**Crystals of space group Pm: longitudinal speed of sound, Young's modulus and Poisson's ratio**

The table lists 16 crystals of space group Pm with their longitudinal speed of sound, Young's modulus and Poisson's ratio. We calculate all values with MACE-MPA-0 in MACE. Not every crystal here is known to be makeable. These calculations do not settle that, and some crystals exist only on paper.

| crystal | longitudinal speed of sound (km/s) | Young's modulus (GPa) | Poisson's ratio |
|---|---|---|---|
| Ti7IrSi8 | 6.724 | 188.3 | 0.284 |
| IrRu2MoO8 | 6.532 | 195.7 | 0.356 |
| Ti4Ni3PtSi4 | 6.485 | 226.7 | 0.275 |
| V3CoNi3Si | 5.799 | 130.1 | 0.384 |
| TaW5Mo2 | 5.617 | 355.3 | 0.328 |
| Ni3PdSiGe3 | 5.093 | 141.6 | 0.319 |
| HfTi2IrSi4 | 5.089 | 145.3 | 0.320 |
| MgCdCu2O4 | 5.076 | 61.9 | 0.402 |
| In3AsPN | 4.415 | 71.5 | 0.334 |
| MgZnCd2S3O | 4.183 | 45.1 | 0.344 |
| AlGa2InSb3P | 4.085 | 61.8 | 0.291 |
| In3SbAsP | 3.834 | 51.9 | 0.327 |
| Zn3CdTe2Se2 | 3.643 | 51.0 | 0.310 |
| Mg4CdHgAs4 | 3.537 | 35.0 | 0.381 |
| AlGa2InBi2As2 | 3.415 | 48.8 | 0.316 |
| Bi2SbAs5Te6 | 2.712 | 36.9 | 0.294 |

Crystals with a higher longitudinal speed of sound mostly have a higher Young's modulus as well. An exception is Ti7IrSi8 against TaW5Mo2. Its longitudinal speed of sound is higher (6.724 km/s against 5.617 km/s), yet its Young's modulus is lower (188.3 GPa against 355.3 GPa).